For 13 sheets that contain selenium, the table gives mean nearest-neighbour distance and minimum direct gap. The values come from PBE+D3(BJ) calculations run in GPAW.

| crystal | form | mean nearest-neighbour distance (Å) | minimum direct gap (eV) |
|---|---|---|---|
| HfSnSe4 | 2 layers | 2.687 | 0.905 |
| ZrHfSe6 | single layer | 2.558 | 0.521 |
| MoTeSe | parallel, Te over Se | 2.595 | 0.834 |
| WMoSe4 | 4 layers | 2.530 | 1.167 |
| PtTeSe | turned 180°, Te over Se | 2.594 | 0.644 |
| Ga6SeS5 | 2 layers | 2.370 | 1.893 |
| Ga4TeSe3 | single layer | 2.491 | 1.623 |
| InSe | parallel, Se over a hollow | 2.656 | 1.151 |
| Mo4Se7S | single layer | 2.485 | 1.532 |
| ZrSeS | turned 180°, S over Zr | 2.598 | 1.149 |
| Ga2SeS | turned 180°, Se over Ga | 2.419 | 1.747 |
| ZnPbSe2 | 2 layers | 2.592 | 1.126 |
| W3SeS5 | single layer | 2.422 | 1.885 |

- Of all entries, HfSnSe4 has the largest mean nearest-neighbour distance (2.687 Å) and Ga6SeS5 the smallest (2.370 Å).
- On the whole, minimum direct gap runs against mean nearest-neighbour distance: where the mean nearest-neighbour distance is larger, the minimum direct gap tends to be smaller.
- Compare InSe with ZrHfSe6. InSe has the larger mean nearest-neighbour distance, 2.656 Å against 2.558 Å, and still its minimum direct gap of 1.151 eV is larger than the 0.521 eV of ZrHfSe6.